Data on crystals that contain boron: net spin moment per atom and density of states near the Fermi level

Calculations with r2SCAN in the unnamed plane-wave code gave the net spin moment per atom and density of states near the Fermi level listed here for 10 crystals that contain boron. The crystal structures were relaxed beforehand with PBEsol.

```
crystal    structure  net moment per atom (μB)  DOS within 0.2 eV of the Fermi level (states/eV per atom)
MnNiB2P2          Pm                       0.4                                                        0.2
FeNiB2          Amm2                       0.4                                                        0.3
Fe2MoB4         Immm                       0.3                                                        0.4
FeCoB2        Pmn2_1                       0.3                                                        0.4
LuFeBC          P4mm                       0.5                                                        0.5
MnCoB2         I-4m2                       0.5                                                        0.5
Fe2B          I4/mcm                       1.5                                                        0.5
Fe2CoNiB2       Fmm2                       1.0                                                        0.6
NbMnB           Fmmm                       0.7                                                        0.7
CoNiB           Ima2                       0.5                                                        0.7
```

Where the net spin moment per atom is larger, the density of states near the Fermi level is mostly higher too. Fe2B departs from this pattern relative to CoNiB. Its net spin moment per atom is larger, 1.5 μB against 0.5 μB, while its density of states near the Fermi level is lower, 0.5 states/eV per atom against 0.7 states/eV per atom. MnNiB2P2 compared with Fe2MoB4 gives a second exception. Its net spin moment per atom is larger (0.4 μB against 0.3 μB), and its density of states near the Fermi level is nevertheless lower (0.2 states/eV per atom against 0.4 states/eV per atom).